**Computed formation energy, net spin moment per atom and volume per atom for a set of crystals of space group R-3m**

Using SIESTA, we computed the formation energy, net spin moment per atom and volume per atom of 9 crystals of space group R-3m at the WC level. The results are listed in the table.

| crystal | formation energy (eV/atom) | net moment per atom (μB) | volume per atom (Å³) |
|---|---|---|---|
| SrMn4O8 | -2.163 | 0.769 | 12.423 |
| BaMn4O8 | -2.163 | 0.769 | 13.205 |
| CaMn4O8 | -2.152 | 0.769 | 11.631 |
| MgMn4O8 | -2.019 | 0.769 | 10.406 |
| Mn4ZnO8 | -1.792 | 0.879 | 10.632 |
| CuCrO2 | -1.512 | 0.750 | 10.744 |
| NiAuO2 | -0.624 | 0.217 | 11.261 |
| Co3Ge2S2 | -0.351 | 0.049 | 13.419 |
| NiCu2Ag | 0.151 | 0.000 | 12.531 |

The 5 crystals that contain manganese have a mean formation energy of -2.058 eV/atom, compared with -0.584 eV/atom for the remaining crystals. For the majority of entries, a crystal whose net spin moment per atom is larger than that of another has a lower formation energy. Comparing Mn4ZnO8 and SrMn4O8 shows a deviation from this behaviour, since Mn4ZnO8 combines a larger net spin moment per atom (0.879 μB against 0.769 μB) with a formation energy that is higher (-1.792 eV/atom against -2.163 eV/atom).